# Point defects in crystals that contain hydrogen: calculated distance to the site's neighbours, maximum atomic spin moment and maximum gap near the Fermi level

Here I collect 6 point defects in crystals that contain hydrogen and give their distance to the site's neighbours, maximum atomic spin moment and maximum gap near the Fermi level, each calculated with rev-vdW-DF2 using VASP 6.6.1.

```
crystal  crystal structure                                                              defect  mean distance to neighbours (Å)  max. spin moment of an atom (μB)  max. gap near the Fermi level (eV)
ScHO2               Cmc2_1                                                             12.5% N                           1.0422                              0.54                               3.185
Mg2H2O3              P-3m1                                           N-doped, cell of 28 atoms                           2.1837                              0.54                               2.451
LiHO                P4/nmm                                          Mn-doped, cell of 48 atoms                           2.1534                              3.79                               1.206
NiH2O2               P-3m1                                          Fe-doped, cell of 45 atoms                           2.1061                              3.68                               0.739
CdH2O2               P-3m1  Ag-doped, +1% biaxial strain in the (0001) plane, cell of 30 atoms                           2.3501                              0.44                               0.643
MnH2O2                C2/m                                          Bi-doped, cell of 30 atoms                           2.5024                              4.47                               0.220
```

- As a tendency, the maximum gap near the Fermi level falls as the distance to the site's neighbours rises in this table.
- Compare N-doped Mg2H2O3 with Fe-doped NiH2O2. Although N-doped Mg2H2O3 has the larger distance to the site's neighbours, 2.1837 Å against 2.1061 Å, its maximum gap near the Fermi level of 2.451 eV is larger than that of Fe-doped NiH2O2, 0.739 eV.
- The distance to the site's neighbours of N-doped Mg2H2O3 (2.1837 Å) is close to that of Mn-doped LiHO (2.1534 Å). Their maximum gaps near the Fermi level, however, differ clearly, at 2.451 eV and 1.206 eV.